For 13 crystals of space group P-3m1, LDA calculations in Quantum ESPRESSO yield the density, volume per atom, formation energy and density of states near the Fermi level shown in the table. Calculations of this kind do not show whether all of these crystals can be made, and some of them exist only on paper.

```
crystal	density (g/cm³)	volume per atom (Å³)	formation energy (eV/atom)	DOS within 0.2 eV of the Fermi level (states/eV per atom)
NbTeSe	7.17	23.1	-0.649	0.983
AlIn2P3	5.25	18.4	-0.136	0.449
Ge3C	5.35	17.9	1.038	0.286
Si3C	2.50	16.0	0.890	0.276
SrAl2H2	3.10	15.4	-0.427	0.056
SrGa2H2	5.28	14.4	-0.559	0.048
Ta2Nb2BC	11.50	13.7	-0.439	0.636
Ti4Al2CN	4.36	12.9	-1.101	0.436
AlCo2Ge2	7.50	12.8	-0.383	0.351
AlGa2Co2	7.36	12.8	-0.376	0.767
TaCrWC	14.17	12.6	0.064	0.807
FeMoP2	7.07	12.6	-0.697	0.567
AlCo2Si2	5.68	11.7	-0.646	0.280
```

The density ranges from 2.50 g/cm³ for Si3C up to 14.17 g/cm³ for TaCrWC. The density of states near the Fermi level and the density mostly increase together across the table.

Compare NbTeSe and Ta2Nb2BC. The density of states near the Fermi level of NbTeSe is higher, 0.983 states/eV per atom against 0.636 states/eV per atom, yet its density of 7.17 g/cm³ is lower than the 11.50 g/cm³ of Ta2Nb2BC. AlCo2Si2 and AlIn2P3 form another counterexample. AlIn2P3 carries the higher density of states near the Fermi level of the two, 0.449 states/eV per atom to 0.280 states/eV per atom, yet AlIn2P3 ends up with a lower density, 5.25 g/cm³ versus 5.68 g/cm³.